**Calculated Young's modulus and mean nearest-neighbour distance for crystals that contain palladium**

Values of Young's modulus and mean nearest-neighbour distance for 16 crystals that contain palladium are given below. They were computed with LAMMPS using EAM. Mean atomic mass is derived from the formula, not from the calculations.

| crystal | structure | Young's modulus (GPa) | mean atomic mass (u) | mean nearest-neighbour distance (Å) |
|---|---|---|---|---|
| Fe2Ni9Pd | Cmmm | 179 | 62.2 | 2.49 |
| PdPt3 | Pmmm | 179 | 172.9 | 2.75 |
| Pd3Pt2 | Immm | 178 | 141.9 | 2.73 |
| Ni3Pd2Pt3 | Pmmm | 167 | 121.8 | 2.63 |
| FeCoNi2Pd2Pt2 | Pmmm | 154 | 104.4 | 2.60 |
| Fe3Co4Pd4Pt | Pmm2 | 153 | 85.3 | 2.60 |
| Fe2Ni2Pd3Pt | Pmm2 | 148 | 92.9 | 2.60 |
| Fe2Ni4PdPt | Amm2 | 142 | 81.0 | 2.51 |
| Fe2CoNi3Pd2 | C2/m | 141 | 69.9 | 2.59 |
| Fe2Co3Ni2Pd | Pmm2 | 139 | 64.0 | 2.51 |
| FePd9 | P-6m2 | 139 | 101.4 | 2.70 |
| FeNi2Pd | I4/mmm | 132 | 69.9 | 2.58 |
| Fe5Co2Pd3 | P4/mmm | 131 | 71.6 | 2.53 |
| Fe3Pd | P-3m1 | 113 | 68.5 | 2.59 |
| AgAu2Pd3 | Amm2 | 108 | 136.8 | 2.79 |
| Ag2AuPd | Pmm2 | 105 | 129.8 | 2.81 |

Across the listed crystals, mean atomic mass and Young's modulus vary without a clear connection. Crystals that contain platinum (7 entries) have a mean Young's modulus of 160 GPa, the others one of 132 GPa. These calculations do not show whether all of these crystals can be made. Some exist only on paper.